Crystals of space group Cm, effective hole mass, volume per atom and minimum direct gap

Here are 12 crystals of space group Cm. Their effective hole mass, volume per atom and minimum direct gap were calculated with PBEsol in GPAW.

```
crystal        hole mass (mₑ)  volume per atom (Å³)  minimum direct gap (eV)
MgZnCd2O4               0.341                 13.87                    0.372
Al2GaIn2Sb5             0.075                 30.92                    0.409
AlIn3As2P2              0.109                 25.24                    0.532
B2SbAs                  0.297                 15.60                    0.568
Zn4Te3S                 0.230                 25.47                    0.632
Si5PbC6                 0.498                 11.49                    1.020
Mg3Cd4Te6Se             0.274                 32.65                    1.203
Al3In3As2P4             0.252                 23.56                    1.335
NaLiY2Se4               0.378                 23.44                    1.402
Ba4Y2ScInSe10           0.459                 28.50                    1.455
Al5As3P2                0.279                 21.94                    1.713
YScC3N6                 1.285                 11.53                    2.231
```

A larger volume per atom usually goes with a smaller effective hole mass. Ba4Y2ScInSe10 breaks the pattern relative to Al5As3P2, with a larger volume per atom (28.50 Å³ vs 21.94 Å³) but a larger effective hole mass (0.459 mₑ vs 0.279 mₑ). At 32.65 Å³, the volume per atom of Mg3Cd4Te6Se is the largest here. The volume per atom of Si5PbC6, 11.49 Å³, is the smallest.